Calculated change in volume per atom, maximum gap near the Fermi level and distance to the site's neighbours of silver-doped crystals

The table lists 20 silver-doped crystals with their change in volume per atom, maximum gap near the Fermi level and distance to the site's neighbours, calculated with PBE in the unnamed plane-wave code.

| crystal | crystal structure | defect | change in volume (%) | max. gap near the Fermi level (eV) | mean distance to neighbours (Å) |
|---|---|---|---|---|---|
| ZnHg2Te3 | C2 | Ag-doped, cell of 24 atoms | −3.4 | 0.4 | 2.73 |
| Pb6Te2SeS3 | P2/m | Ag-doped, cell of 24 atoms | −1.4 | 0.5 | 3.11 |
| GaCd2CuS4 | I-42m | Ag-doped, cell of 40 atoms | 1.4 | 0.5 | 2.56 |
| Mg2Zn3O5 | R-3m | Ag-doped, cell of 40 atoms | 1.9 | 0.6 | 2.28 |
| CdSnPb4Te6 | P-3m1 | Ag-doped, cell of 36 atoms | −1.9 | 0.6 | 3.11 |
| MgZn5O6 | Cm | Ag-doped, cell of 36 atoms | 1.6 | 0.8 | 2.24 |
| CdS | wurtzite | Ag-doped, cell of 36 atoms | −0.5 | 1.0 | 2.54 |
| Mg3Zn5O8 | Cm | Ag-doped, cell of 32 atoms | 1.8 | 1.0 | 2.23 |
| AlInHgSe2S2 | C2 | Ag-doped, cell of 35 atoms | −0.5 | 1.0 | 2.58 |
| TiO2 | P4_2/mnm | Ag-doped, cell of 48 atoms | 1.2 | 1.1 | 2.08 |
| Zn2SiSnO6 | R3 | Ag-doped, cell of 40 atoms | 2.7 | 1.3 | 2.19 |
| MgZnO2 | P3m1 | Ag-doped, cell of 36 atoms | 1.7 | 1.3 | 2.24 |
| MgZnSe2 | R3m | Ag-doped, cell of 28 atoms | 1.0 | 1.4 | 2.65 |
| HfZn2SnO6 | R3 | Ag-doped, cell of 40 atoms | 1.0 | 1.7 | 2.23 |
| MgGeO3 | R-3 | Ag-doped, cell of 40 atoms | 2.2 | 2.1 | 2.27 |
| Si3SnO8 | Immm | Ag-doped, cell of 48 atoms | 3.1 | 2.5 | 2.05 |
| CdSO4 | Pmn2_1 | Ag-doped, cell of 24 atoms | 0.3 | 2.5 | 2.42 |
| KZnF3 | cubic perovskite | Ag-doped, cell of 40 atoms | 2.9 | 2.8 | 2.22 |
| Si2GeO6 | C2 | Ag-doped, cell of 36 atoms | 3.2 | 3.1 | 1.99 |
| Mg2SiO4 | spinel | Ag-doped, cell of 56 atoms | 1.6 | 3.2 | 2.25 |

The 3 crystals that contain tellurium have a mean distance to the site's neighbours of 2.98 Å, the others one of 2.30 Å. A tendency is seen for the change in volume per atom to be smaller in crystals whose distance to the site's neighbours is larger. Ag-doped MgGeO3 and Ag-doped TiO2 run against this. Ag-doped MgGeO3 has the larger distance to the site's neighbours (2.27 Å against 2.08 Å), but its change in volume per atom, 2.2 %, is larger than the 1.2 % of Ag-doped TiO2.